Table of band gaps for crystals of three elements

The table lists the calculated band gaps of 10 crystals of three elements, obtained with MS2 in GPAW. The calculations use structures relaxed earlier with PBE. The mean atomic mass follows directly from the composition and is not a result of the calculations.

```
crystal	band gap (eV)	mean atomic mass (u)
InAlN2 (P3m1)	0.94	42
RbIO4 (I4_1/a)	3.27	46
MnNiP (P-62m)	0.00	48
In4B3P7 (Cm)	0.54	51
TaSiC2 (P3m1)	0.00	58
CuInS2 (R3m)	0.18	61
Si2GeSn (R3m)	0.33	62
InBAs2 (P3m1)	0.00	69
NiRuGe2 (P4/mmm)	0.00	76
Cd2TeO (P3m1)	0.00	92
```

A larger band gap tends to go with a lower mean atomic mass. Si2GeSn departs from this: its band gap is larger than that of MnNiP (0.33 eV against 0.00 eV), yet its mean atomic mass is higher (62 u against 48 u).